Crystals of space group Pmmn: formation energy, volume per atom and density

This table shows the formation energy, volume per atom and density of 11 crystals of space group Pmmn. None of the values is measured: all were calculated in MACE 0.3.16 with MACE-MPA-0.

| crystal | formation energy (eV/atom) | volume per atom (Å³) | density (g/cm³) |
|---|---|---|---|
| IrRu | -0.04 | 14.111 | 17.257 |
| Pd4SiPb | -0.38 | 16.831 | 10.868 |
| Hg2SeS | -0.01 | 23.296 | 9.128 |
| TiTaSiGe | -0.33 | 15.890 | 8.609 |
| In3Sn | 0.02 | 27.493 | 6.994 |
| InSb | 0.01 | 28.115 | 6.987 |
| Ni3Si2Ge | -0.35 | 12.101 | 6.973 |
| Cd2SeS | -0.50 | 22.275 | 6.259 |
| Zn2SeS | -0.46 | 17.896 | 5.609 |
| NaSbSe2 | -0.63 | 26.322 | 4.774 |
| RbNa2BO3 | -2.08 | 14.275 | 3.162 |

Of all the crystals listed, IrRu has the highest density, at 17.257 g/cm³. The lowest density belongs to RbNa2BO3, at 3.162 g/cm³. If we compare the density with the formation energy, we see a general tendency for a higher density to come with a higher formation energy.

An exception is Pd4SiPb. Its density (10.868 g/cm³) is higher than that of InSb (6.987 g/cm³), while its formation energy (-0.38 eV/atom) is lower than that of InSb (0.01 eV/atom). The series Zn2SeS 5.609 g/cm³, Cd2SeS 6.259 g/cm³, Hg2SeS 9.128 g/cm³ differs in a single element, taken further down the same group each time. Along it the density grows at every step.